Crystals of space group Pm, with computed densities of states near the Fermi level

For 17 crystals of space group Pm, the densities of states near the Fermi level were calculated with LDA, using GPAW, and the results are collected in the following table. The geometries were taken from an earlier relaxation carried out with r2SCAN. The column of mean atomic masses was derived from the formulas, not from the calculations.

| crystal | mean atomic mass (u) | DOS within 0.2 eV of the Fermi level (states/eV per atom) |
|---|---|---|
| Ni2Ir2SiGe3 | 93 | 0.273 |
| CoPt3Si4 | 95 | 0.276 |
| GaIn3AsN3 | 66 | 0.117 |
| Ni3PtSi4 | 60 | 0.279 |
| Ni3IrSi4 | 60 | 0.268 |
| Ti2Co3PtSi2 | 65 | 0.781 |
| CoPdPt2Si4 | 83 | 0.286 |
| HfTiV2Si4 | 55 | 0.671 |
| ZrHf2NiSi4 | 77 | 0.527 |
| ZrTi3Si4 | 43 | 0.318 |
| Al2Ni2Cu3Ag3 | 69 | 0.572 |
| Ni3PtSi2Ge2 | 72 | 0.314 |
| Si7C | 26 | 0.084 |
| PdPt3Si2Ge2 | 112 | 0.256 |
| AlW2Mo3 | 114 | 0.565 |
| Hf2VPtSi4 | 89 | 0.586 |
| NiIr3Si3Ge | 99 | 0.262 |

When the density of states near the Fermi level is compared with the mean atomic mass, no consistent pattern is found for these crystals. Although the density of states near the Fermi level is almost equal for Al2Ni2Cu3Ag3 (0.572 states/eV per atom) and AlW2Mo3 (0.565 states/eV per atom), a clear difference in mean atomic mass is found, 69 u compared with 114 u.